This table holds calculated values, not measured ones: the shear modulus, volume per atom and Debye temperature of 9 crystals that contain ruthenium, obtained with MACE-MPA-0 in MACE.

```
crystal	shear modulus (GPa)	volume per atom (Å³)	elastic Debye temperature (K)
In2Ru (Fddd)	37.0	18.646	245
TiRu2BiO6 (R3)	22.2	11.843	251
TiTaRu2 (Heusler)	58.5	15.174	302
TiCuRuW (P4mm)	69.1	14.343	338
CuRu (P4/mmm)	60.4	12.988	342
Ni2PtRuSi2Ge2 (P1)	58.1	14.239	351
Zr2AlRu3 (P-3m1)	100.8	16.218	445
TiIr3Ru3Mo (P4mm)	159.7	14.558	449
TiRu2Ge (P4/mmm)	108.4	14.107	466
```

The largest volume per atom in the table belongs to In2Ru, at 18.646 Å³, and the smallest to TiRu2BiO6, at 11.843 Å³. Knowing the volume per atom of a crystal in this table tells me little about its shear modulus. A similar volume per atom does not guarantee a similar shear modulus. TiCuRuW has 14.343 Å³ and TiIr3Ru3Mo has 14.558 Å³, but their shear moduli are 69.1 GPa and 159.7 GPa.